Survey of band gap and electron affinity across films with (11-20) faces

We consider 12 films with (11-20) faces. Their band gap and electron affinity were computed in the unnamed code at the r2SCAN+D4 level and are listed below. Each structure had first been relaxed with a different method, r2SCAN.

| crystal | crystal structure | film | band gap (eV) | electron affinity (eV) |
|---|---|---|---|---|
| GaInAs2(11-20) | R3m | 8.3 Å | 1.4 | 3.8 |
| Al2In2P3N(11-20) | P3m1 | 5.8 Å | 1.3 | 4.2 |
| ZnHgTeSe(11-20) | P3m1 | 8.5 Å | 1.5 | 4.0 |
| MgS2(11-20) | R-3m | 4.0 Å | 2.1 | 3.8 |
| MgZnSe2(11-20) | P3m1 | 8.3 Å | 3.0 | 3.3 |
| Zn2BeSe2S(11-20) | P3m1 | 3.8 Å | 3.6 | 2.8 |
| HgZnTe2(11-20) | R3m | 11.1 Å | 1.2 | 4.0 |
| Be4CdSe2S3(11-20) | R3m | 7.2 Å | 3.2 | 3.1 |
| CaSb2O6(11-20) | P-31m | 5.3 Å | 2.9 | 4.3 |
| GaInBiAs(11-20) | R3m | 11.0 Å | 0.6 | 4.0 |
| Cd3SeS2(11-20) | P-3m1 | 7.7 Å | 0.6 | 4.7 |
| ZnSe(11-20) | wurtzite | 6.1 Å | 2.8 | 3.4 |

Of all entries, Cd3SeS2(11-20) has the largest electron affinity (4.7 eV). At the other end stands Zn2BeSe2S(11-20), with 2.8 eV. An inverse trend is visible. Crystals with a larger electron affinity mostly show a smaller band gap. Compare CaSb2O6(11-20) and GaInAs2(11-20). The electron affinity of CaSb2O6(11-20) is larger, at 4.3 eV against 3.8 eV. Yet its band gap is larger: 2.9 eV against 1.4 eV. Of the crystals listed, 5 contain zinc. Their mean electron affinity is 3.5 eV. The mean for the remainder is 4.0 eV.